Films with (110) faces: surface energy and mean nearest-neighbour distance

The following data cover 14 films with (110) faces. Their surface energy and mean nearest-neighbour distance were calculated with MACE-MPA-0, using MACE.

```
crystal        crystal structure    film  surface energy (J/m²)  mean nearest-neighbour distance (Å)
AlN(110)             zinc blende   7.7 Å                   2.19                                1.859
TiN(110)               rock salt   7.5 Å                   2.58                                2.047
NbNiSi(110)         half-Heusler   3.9 Å                   1.97                                2.354
TiVMnCo(110)                P4mm   8.2 Å                   2.28                                2.414
Fe3Si(110)                 Fm-3m   9.9 Å                   2.15                                2.415
MnCoNiPd(110)               Pmm2   8.5 Å                   1.54                                2.475
ScTaFe(110)                 Fmmm   9.0 Å                   1.82                                2.480
CoRu(110)                 P4/mmm  10.8 Å                   2.47                                2.504
Ni2Mo(110)                  Immm   6.3 Å                   2.25                                2.566
Al2Cu(110)                  Immm   9.0 Å                   0.60                                2.640
LiPd2Sb(110)             Heusler  11.3 Å                   0.67                                2.681
YCu(110)               CsCl type  14.8 Å                   0.96                                2.891
SnTe(110)              rock salt  11.3 Å                   0.29                                3.086
Li2LuMg(110)             Heusler   5.0 Å                   0.70                                3.127
```

At 2.58 J/m², the surface energy of TiN(110) is the highest in the table. The surface energy of SnTe(110), at 0.29 J/m², is the lowest. The mean nearest-neighbour distances and surface energies broadly run in opposite directions: crystals with a larger mean nearest-neighbour distance mostly show a lower surface energy. One departure from the tendency involves CoRu(110) and NbNiSi(110). Although CoRu(110) has the larger mean nearest-neighbour distance of the two, at 2.504 Å against 2.354 Å, its surface energy of 2.47 J/m² is higher than the 1.97 J/m² of NbNiSi(110). Ni2Mo(110) and MnCoNiPd(110) likewise break the trend. The mean nearest-neighbour distance of Ni2Mo(110) is larger, at 2.566 Å compared with 2.475 Å, whereas its surface energy is higher: 2.25 J/m² against 1.54 J/m² for MnCoNiPd(110). A nearly identical mean nearest-neighbour distance need not mean a similar surface energy, as MnCoNiPd(110) (2.475 Å, 1.54 J/m²) and CoRu(110) (2.504 Å, 2.47 J/m²) show.